The table lists the formation energy and maximum zone-centre phonon frequency without LO shift of 13 crystals of space group I4/m. I calculated all values with MACE-MPA-0 in MACE 0.3.16.

| crystal | formation energy (eV/atom) | max. phonon at Γ, no LO shift (cm⁻¹) |
|---|---|---|
| Al4Pt | -0.359 | 308.9 |
| Ba4CdO5 | -2.270 | 317.0 |
| NiRu4Si10 | -0.405 | 393.0 |
| Mg4CuO5 | -2.358 | 475.2 |
| Ca2NbSnO6 | -2.587 | 620.7 |
| Sr2HfNbO6 | -3.204 | 695.0 |
| Sr2NbPbO6 | -2.495 | 695.7 |
| HfRuPb2O6 | -1.918 | 720.6 |
| Sr2TiTaO6 | -3.200 | 725.0 |
| Sr2HfSnO6 | -2.978 | 743.6 |
| ZrHfPb2O6 | -2.653 | 753.8 |
| Ca2HfRuO6 | -2.710 | 780.1 |
| Sr2HfTiO6 | -3.414 | 795.3 |

Where the formation energy is higher, the maximum zone-centre phonon frequency without LO shift is mostly lower. ZrHfPb2O6 does not follow this: its formation energy is higher than that of Sr2HfNbO6 (-2.653 eV/atom against -3.204 eV/atom), yet its maximum zone-centre phonon frequency without LO shift is higher (753.8 cm⁻¹ against 695.0 cm⁻¹). The same kind of exception appears when I compare HfRuPb2O6 with Ca2NbSnO6. The formation energy of HfRuPb2O6 is -1.918 eV/atom and that of Ca2NbSnO6 is -2.587 eV/atom, so HfRuPb2O6 has the higher formation energy. Even so, the maximum zone-centre phonon frequency without LO shift of HfRuPb2O6 (720.6 cm⁻¹) is higher than that of Ca2NbSnO6 (620.7 cm⁻¹). I split the table into the 5 crystals that contain strontium and the others. The mean formation energy is -3.058 eV/atom in the first group and -1.907 eV/atom in the second.